## Formation energies of crystals of four elements

I ran PBEsol calculations in GPAW 26.7.0 for 8 crystals of four elements, and the table collects their formation energies. The mean atomic mass is not a calculated result. It follows from the formula. I can't tell from these calculations whether all of the crystals can be made. Some of them have so far only been described on paper.

\begin{tabular}{lrr}
\hline
crystal & mean atomic mass (u) & formation energy (eV/atom) \\
\hline
MnInCdCu (P4mm) & 86 & 0.1670 \\
BaHfAl6Ni4 (P6/mmm) & 59 & -0.3615 \\
NiCuAgPt (Pmmm) & 106 & 0.0219 \\
MnCo2CuGe2 (P-3m1) & 64 & -0.1294 \\
ZrTaNbN3 (Amm2) & 68 & -1.5023 \\
TiCoRhRu (Pmmm) & 78 & -0.3578 \\
Mg2ZnCd3S6 (P2/m) & 54 & -0.8378 \\
Hf2NbMoO8 (Amm2) & 56 & -2.7819 \\
\hline
\end{tabular}

As a rule, the higher the formation energy, the higher the mean atomic mass, although the trend is not strict. One exception is BaHfAl6Ni4: its formation energy is higher than that of ZrTaNbN3 (-0.3615 eV/atom against -1.5023 eV/atom), yet its mean atomic mass is lower (59 u against 68 u).